Listed here are 9 crystals that contain manganese together with their net spin moments per atom, which were computed with HLE17 using VASP. The crystal structures used here had been relaxed beforehand with PBEsol. The mean atomic mass is fixed by the formula of each crystal and is therefore not a calculated quantity.

```
crystal     structure  net moment per atom (μB)  mean atomic mass (u)
La2MnCdO6         R-3                     0.300                    54
La2MgMnO6         R-3                     0.300                    45
Mn3B4            Immm                     1.043                    30
Mn4Al5Co       P4/mmm                     1.192                    41
Mn4Al5Ni       P4/mmm                     1.234                    41
Mn4Co2SiPb      P-4m2                     2.094                    72
Mn4Co2SiGe      P-4m2                     1.990                    55
Mn3Ga4           Immm                     1.417                    63
Mn3Fe3Ge2        Pmmm                     2.032                    60
```

- In general, a larger net spin moment per atom goes along with a higher mean atomic mass in this set.
- Mn4Al5Co and La2MnCdO6 go against this: Mn4Al5Co has the larger net spin moment per atom of the two (1.192 μB against 0.300 μB), yet its mean atomic mass is lower (41 u against 54 u).
- Averaged over the 3 entries that contain cobalt, the net spin moment per atom is 1.759 μB, compared with 1.054 μB for the rest.

Whether every crystal listed here can be made is not something these calculations reveal, and some are known only as computed structures.